### Band gaps for a set of crystals of three elements

This table holds the band gaps that I calculated for 15 crystals of three elements. The calculations were done with PBE in GPAW 26.7.0 with local orbitals. All structures used here had first been relaxed with PBEsol. The mean atomic mass is not a result of the calculations. It follows directly from the formula.

```
crystal   structure  mean atomic mass (u)  band gap (eV)
InPdSn2       P-3m1                   115            0.0
NbW3O8         C222                    64            0.0
In2SbP        P-4m2                    96            0.0
Ti3NbO8        C222                    30            0.0
Ta2Co5Ir       Amm2                   106            0.0
Pb2TeS         R-3m                   144            0.5
Cd2TeSe          Cm                   108            0.6
CaBe2As2      P-3m1                    42            0.6
Ga3AsP2        Imm2                    58            1.4
ScInN2         P3m1                    47            1.5
Zn2SeS         P3m1                    60            1.5
CaTiO3         Pnma                    27            2.3
Li4SiO4         P-1                    13            5.0
Si2N2O       Cmc2_1                    20            5.2
Si2CO6         C222                    18            6.1
```

As a rule, the mean atomic mass is lower where the band gap is larger, though not in every case. An exception is Cd2TeSe: its band gap (0.6 eV) is larger than that of Ti3NbO8 (0.0 eV), yet its mean atomic mass (108 u) is higher than that of Ti3NbO8 (30 u).

As is usual for PBE, the calculated band gaps are expected to be smaller than measured ones.